# Computed density and volume per atom across crystals that contain zinc

Here are calculated values for 11 crystals that contain zinc, covering density and volume per atom, obtained with PBE using the unnamed code. The mean atomic mass does not depend on the calculations at all, as it is fixed by the formula.

```
crystal             structure  mean atomic mass (u)  density (g/cm³)  volume per atom (Å³)
Zn2BeS2O               P6/mmm                  36.6              4.5                  13.4
ZnInCdAgSe4                P1                  89.5              5.3                  27.8
ZnSi3N                  P-6m2                  32.7              3.7                  14.9
ZnBe4Te                 F-43m                  38.2              4.9                  12.9
Zn2SnO3                P6/mmm                  49.6              3.7                  22.4
ZnH2                     Cmmm                  22.5              4.1                   9.0
ZnBr                     R-3m                  72.6              4.8                  25.0
Zn4BeO                     P4                  47.8              5.3                  15.0
Zn2Pt                  I4/mmm                 108.6             12.2                  14.8
ZnSe7                   Pm-3m                  77.3              5.9                  21.9
KZnF3        cubic perovskite                  32.3              3.8                  14.1
```

- There is a general tendency for the mean atomic mass to be higher where the density is higher, with some exceptions.
- The trend breaks for Zn2BeS2O relative to Zn2SnO3, where a higher density (4.5 g/cm³ rather than 3.7 g/cm³) comes with a mean atomic mass that is lower, namely 36.6 u rather than 49.6 u.
- Compared with Zn2BeS2O, the crystal Zn2SnO3 has heavier atoms, yet it is less dense. This comes down to volume: Zn2SnO3 has 22.4 Å³ per atom and Zn2BeS2O has 13.4 Å³, and because density is mean atomic mass divided by volume per atom, the larger volume more than makes up for the heavier atoms.